## Table: mean nearest-neighbour distance, Fermi velocity and formation energy of crystals that contain tellurium

This table collects calculated mean nearest-neighbour distance, Fermi velocity and formation energy for 6 crystals that contain tellurium. The calculations used OFR2 and were carried out in VASP. Mean atomic masses are taken from the chemical formulas, not from the calculations.

| crystal | mean nearest-neighbour distance (Å) | mean Fermi velocity (×10⁵ m/s) | mean atomic mass (u) | formation energy (eV/atom) |
|---|---|---|---|---|
| YTe (WC type) | 3.084 | 2.66 | 108.3 | -1.4283 |
| LuTe (WC type) | 3.018 | 3.70 | 151.3 | -1.2122 |
| TiTe (WC type) | 2.774 | 1.99 | 87.7 | -0.7039 |
| BiTe (rock salt) | 3.199 | 11.70 | 168.3 | -0.0728 |
| BeTe (NiAs type) | 2.672 | 5.30 | 68.3 | 0.0522 |
| BeTe (rock salt) | 2.668 | 6.54 | 68.3 | 0.0645 |

As a rule, the mean nearest-neighbour distance falls as the formation energy rises, although individual crystals deviate. One exception is BiTe compared with LuTe. Its formation energy of -0.0728 eV/atom exceeds the -1.2122 eV/atom of LuTe, while its mean nearest-neighbour distance of 3.199 Å is larger than the 3.018 Å of LuTe. A mean formation energy of -1.1148 eV/atom is found for the 3 crystals that belong to the WC type. The other crystals average 0.0146 eV/atom.